### Crystals of space group I-4m2 that contain tin: mean nearest-neighbour distance and density

The table lists mean nearest-neighbour distance and density for 7 crystals of space group I-4m2 that contain tin, calculated with SevenNet-0 in SevenNet. Mean atomic mass is not a calculated result. It follows from the formula.

\begin{tabular}{lrrr}
\hline
crystal & mean nearest-neighbour distance (Å) & mean atomic mass (u) & density (g/cm³) \\
\hline
Ti2SiSnO8 & 1.83 & 31 & 4.61 \\
Hf2SiSnO8 & 1.85 & 53 & 7.18 \\
Zr2SiSnO8 & 1.86 & 38 & 5.05 \\
Ce2SiSnO8 & 1.89 & 46 & 5.38 \\
Si2Ge3Sn & 2.47 & 65 & 4.51 \\
Ge2Sn & 2.61 & 88 & 5.24 \\
CsRbSnBr4Cl2 & 2.86 & 81 & 3.67 \\
\hline
\end{tabular}

On the whole, mean atomic mass follows mean nearest-neighbour distance: the larger the mean nearest-neighbour distance, the higher the mean atomic mass, with exceptions. Compare Zr2SiSnO8 and Hf2SiSnO8. Zr2SiSnO8 has a larger mean nearest-neighbour distance (1.86 Å vs 1.85 Å), but its mean atomic mass is lower: 38 u vs 53 u. Mean nearest-neighbour distance is largest for CsRbSnBr4Cl2 (2.86 Å) and smallest for Ti2SiSnO8 (1.83 Å). Series with one element going down its group: Ti2SiSnO8 1.83 Å, Zr2SiSnO8 1.86 Å, Hf2SiSnO8 1.85 Å. Mean nearest-neighbour distance goes up and down.